**Minimum direct gap and mean nearest-neighbour distance of crystals of space group I4/mcm**

Values: minimum direct gap and mean nearest-neighbour distance of 8 crystals of space group I4/mcm, obtained from r2SCAN calculations run in VASP 6.6.1. Mean atomic mass comes from the formula, not from the calculations.

\begin{tabular}{lrrr}
\hline
crystal & minimum direct gap (eV) & mean atomic mass (u) & mean nearest-neighbour distance (Å) \\
\hline
SrHfO3 & 4.705 & 63 & 2.1785 \\
SrZrO3 & 4.266 & 45 & 2.1982 \\
KSn2Cl5 & 3.358 & 57 & 2.7295 \\
GaSe & 0.281 & 74 & 2.6048 \\
KInTe2 & 1.565 & 102 & 3.0494 \\
SrTiO3 & 2.306 & 37 & 2.1035 \\
AlInO3 & 1.349 & 38 & 1.9353 \\
NaInTe2 & 1.155 & 98 & 3.0101 \\
\hline
\end{tabular}

- In most pairs of crystals, the one with the larger mean nearest-neighbour distance also has the higher mean atomic mass.
- Compare SrZrO3 and SrHfO3: the mean nearest-neighbour distance is 2.1982 Å against 2.1785 Å, so larger for SrZrO3, but the mean atomic mass of SrZrO3, 45 u, is lower than the 63 u of SrHfO3.
- Going down the group, the mean nearest-neighbour distance does not change monotonically: SrTiO3 2.1035 Å, SrZrO3 2.1982 Å, SrHfO3 2.1785 Å.